## Point defects in crystals that contain palladium: calculated maximum shift of a host atom, outward shift of the neighbours and density of states near the Fermi level

The table lists the maximum shift of a host atom, outward shift of the neighbours and density of states near the Fermi level of 8 point defects in crystals that contain palladium. All values were calculated with r2SCAN in VASP.

| crystal | crystal structure | defect | max. shift of a host atom (Å) | mean outward shift of neighbours (Å) | DOS within 0.4 eV of the Fermi level (states/eV per atom) |
|---|---|---|---|---|---|
| Zn3Pd | P-6m2 | Zn vacancy (next to 3 Pd and 9 Zn), cell of 35 atoms | 0.071 | −0.047 | 0.349 |
| Hf2Pd | I4/mmm | Pd-on-Hf antisite, cell of 27 atoms | 0.115 | 0.019 | 0.702 |
| TiPd5Si | P4/mmm | Pd-on-Ti antisite, cell of 28 atoms | 0.053 | 0.026 | 0.341 |
| CaPd3O4 | Pm-3n | O vacancy, cell of 31 atoms | 0.197 | −0.197 | 0.246 |
| Ca2Pd3Ge | R-3m | Ca-on-Ge antisite, cell of 24 atoms | 0.119 | 0.105 | 0.426 |
| Li2CdPd | Heusler | Li vacancy, cell of 31 atoms | 0.447 | −0.198 | 0.303 |
| BaPd2 | cubic Laves | Ba vacancy, cell of 23 atoms | 0.468 | −0.072 | 0.302 |
| MgPd | CsCl type | Mg-on-Pd antisite, cell of 32 atoms | 0.105 | 0.105 | 0.349 |

In most cases, a larger outward shift of the neighbours goes with a higher density of states near the Fermi level. The Mg-on-Pd antisite in MgPd does not fit the pattern when set beside the Pd-on-Hf antisite in Hf2Pd. Its outward shift of the neighbours is larger (0.105 Å against 0.019 Å). Its density of states near the Fermi level is lower (0.349 states/eV per atom against 0.702 states/eV per atom). The density of states near the Fermi level is highest for the Pd-on-Hf antisite in Hf2Pd, with 0.702 states/eV per atom. It is lowest for the O vacancy in CaPd3O4, with 0.246 states/eV per atom.